**Crystals of space group Pm that contain nitrogen and their band gaps**

For this table we took 6 crystals of space group Pm that contain nitrogen and ran WC calculations in Quantum ESPRESSO to get their band gaps. Before any of this, the crystal structures had been relaxed with PBEsol. Unlike the other columns, the mean atomic mass needed no calculation, since the formula fixed it.

```
crystal,mean atomic mass (u),band gap (eV)
Cs2Rb2IN,96.3,0.000
Cs2Rb2NCl,81.0,0.000
ScAlIn2N4,44.7,1.180
ScAlGaInN4,39.1,1.777
Si3Ge3N8,29.6,3.221
AlB3N4,14.4,2.615
```

When we lined up band gap against mean atomic mass, the crystals with a larger band gap mostly had a lower mean atomic mass, though not in every case. One exception was Si3Ge3N8 against AlB3N4. Si3Ge3N8 had the larger band gap (3.221 eV against 2.615 eV), yet its mean atomic mass was higher, 29.6 u against 14.4 u.

The calculations said nothing about whether all of these crystals can be made. A few of them exist only on paper.